We report the defect formation energy and density of states near the Fermi level of 9 point defects in crystals that contain hafnium. All values were computed with r2SCAN in VASP.

```
crystal     crystal structure                                                     defect  defect formation energy (eV)  DOS within 0.4 eV of the Fermi level (states/eV per atom)
Hf3Ti3C2N4                 Cm        C vacancy (next to 4 Hf and 2 Ti), cell of 35 atoms                         2.065                                                        0.3
HfNi4As2             P4_2/mnm                        Hf-on-Ni antisite, cell of 28 atoms                         0.271                                                        0.6
ZrHf3Nb4N8              P-6m2          Hf-on-Nb antisite (site 2 of 2), cell of 32 atoms                        -1.294                                                        0.4
HfTaNbC3                 Imm2                        Hf-on-Ta antisite, cell of 30 atoms                        -0.907                                                        0.3
Hf2TiC2N                 I4mm        C vacancy (next to 5 Hf and 1 Ti), cell of 29 atoms                         1.722                                                        0.2
HfTi3C2N2              P4/mmm  Hf-on-Ti antisite (next to 4 C and 2 N), cell of 32 atoms                        -0.075                                                        0.3
Hf2Ti3CN4                R-3m                 Ti vacancy (site 2 of 2), cell of 39 atoms                         3.462                                                        0.3
ZrHf2CN2                 P3m1                        Hf-on-Zr antisite, cell of 24 atoms                        -0.058                                                        0.3
HfTi4N4                  I4/m                               Ti vacancy, cell of 35 atoms                         3.187                                                        0.4
```

Among these crystals, the defect formation energy is highest for the Ti vacancy in Hf2Ti3CN4 (3.462 eV). It is lowest for the Hf-on-Nb antisite in ZrHf3Nb4N8 (-1.294 eV). In this set, the density of states near the Fermi level does not follow the defect formation energy in any clear way. Defect energies are for neutral defects. Atoms are exchanged with the pure elements.